Net spin moment per atom, Fermi velocity and degree of spin polarisation near the Fermi level for a set of crystals of three elements

This table covers 7 crystals of three elements. The columns give net spin moment per atom, Fermi velocity and degree of spin polarisation near the Fermi level, calculated with r2SCAN using VASP. The geometries used here were relaxed with PBEsol first.

| crystal | structure | net moment per atom (μB) | mean Fermi velocity (×10⁵ m/s) | degree of spin polarisation (%) |
|---|---|---|---|---|
| MnFe2Pd | P3m1 | 2.3 | 2.839 | 64.7 |
| LiTbSn | half-Heusler | 2.0 | 0.450 | 95.0 |
| MnNiPt | P3m1 | 1.6 | 5.447 | 36.3 |
| Mn2AsP | P-6m2 | 1.4 | 4.063 | 33.7 |
| FeNiPt | P3m1 | 1.3 | 4.491 | 58.5 |
| Co2MoSi | Heusler | 1.0 | 3.311 | 83.0 |
| MnFe2Si | Heusler | 0.8 | 1.544 | 99.4 |

The degree of spin polarisation near the Fermi level and the Fermi velocity tend to move in opposite directions. One exception involves MnNiPt and Mn2AsP. Of the two, MnNiPt has the higher degree of spin polarisation near the Fermi level, 36.3 % to 33.7 %. Its Fermi velocity, at 5.447 ×10⁵ m/s, is higher than the 4.063 ×10⁵ m/s of Mn2AsP. The highest degree of spin polarisation near the Fermi level belongs to MnFe2Si. The lowest belongs to Mn2AsP.